**Table of volume per atom, formation energy and net spin moment per atom outside the frozen 4f shells: crystals of space group R3m that contain cobalt**

For 8 crystals of space group R3m that contain cobalt I calculated the volume per atom, formation energy and net spin moment per atom outside the frozen 4f shells with PBE, using VASP. The results are in the table. The mean atomic mass column comes straight from the formula, not from the calculations.

```
crystal       mean atomic mass (u)  volume per atom (Å³)  formation energy (eV/atom)  net moment per atom, without frozen 4f (μB)
Tb13Mg7Co4                     103                 25.45                      -0.129                                          0.0
Ho2Mn5Co6Rh6                    83                 14.04                      -0.195                                          0.8
Nd2Fe4Co13                      67                 13.18                      -0.056                                          1.5
NdSmFe4Co13                     68                 13.11                      -0.066                                          1.5
PrTmFe4Co13                     68                 12.97                      -0.076                                          1.5
SmTmFe4Co13                     69                 12.86                      -0.094                                          1.5
Ho2Fe4Co13                      69                 12.77                      -0.109                                          1.5
SmYCo17                         65                 12.72                      -0.085                                          1.3
```

Sorting by formation energy roughly reverses the order by mean atomic mass, since higher formation energies tend to come with lower mean atomic masses. NdSmFe4Co13 and SmYCo17 go against this. NdSmFe4Co13 has the higher formation energy of the two, -0.066 eV/atom compared with -0.085 eV/atom, but its mean atomic mass, 68 u, is higher than the 65 u of SmYCo17.